For 17 crystals that contain oxygen, the exciton binding energy, refractive index at 589 nm with excitons and energy of the first bright exciton were calculated with HSE06+BSE, using VASP. The table collects the results. The crystal structures had been relaxed with HSE06 before these calculations. No calculation enters the mean atomic mass, which is fixed by the formula of each crystal.

```
crystal     structure  binding energy of the lowest direct exciton (eV)  refractive index at 589 nm, with excitons  first bright exciton (eV)  mean atomic mass (u)
YCuO2        P6_3/mmc                                               1.1                                      2.348                        3.5                  46.1
YVO4           I4_1/a                                               1.0                                      2.251                        3.9                  34.0
V2Zn2O7          C2/m                                               1.2                                      2.233                        2.9                  31.3
ZrGeO4         I4_1/a                                               0.5                                      2.189                        5.5                  38.0
YTaO4            P2/c                                               1.1                                      2.183                        5.5                  55.6
ZrO2         I4_1/amd                                               0.5                                      2.149                        5.3                  41.1
ZrHfSiGeO8      I-4m2                                               0.7                                      2.048                        6.2                  41.5
Ta2O5            Pbam                                               0.8                                      2.030                        3.8                  63.1
MgZrO3            R-3                                               1.1                                      2.020                        5.2                  32.7
CaO         rock salt                                               0.5                                      2.005                        5.2                  28.0
Y2O3             R-3c                                               0.8                                      2.004                        5.5                  45.2
Sc2GeSnO7          Cm                                               0.6                                      1.986                        5.0                  35.7
YAsO3             R3m                                               0.9                                      1.966                        4.9                  42.4
SnO2           P6_222                                               1.0                                      1.892                        2.9                  50.2
SnO2            I-42d                                               1.1                                      1.859                        3.0                  50.2
MgO          wurtzite                                               0.7                                      1.774                        4.5                  20.2
SnSiO4            I-4                                               1.7                                      1.643                        4.0                  35.1
```

YCuO2 has the highest refractive index at 589 nm with excitons in the table, 2.348, and SnSiO4 has the lowest, at 1.643. Sorting by refractive index at 589 nm with excitons leaves the energy of the first bright exciton without a recognisable pattern. Ta2O5 and MgZrO3 have nearly the same refractive index at 589 nm with excitons, 2.030 and 2.020, but clearly different energies of the first bright exciton: 3.8 eV and 5.2 eV.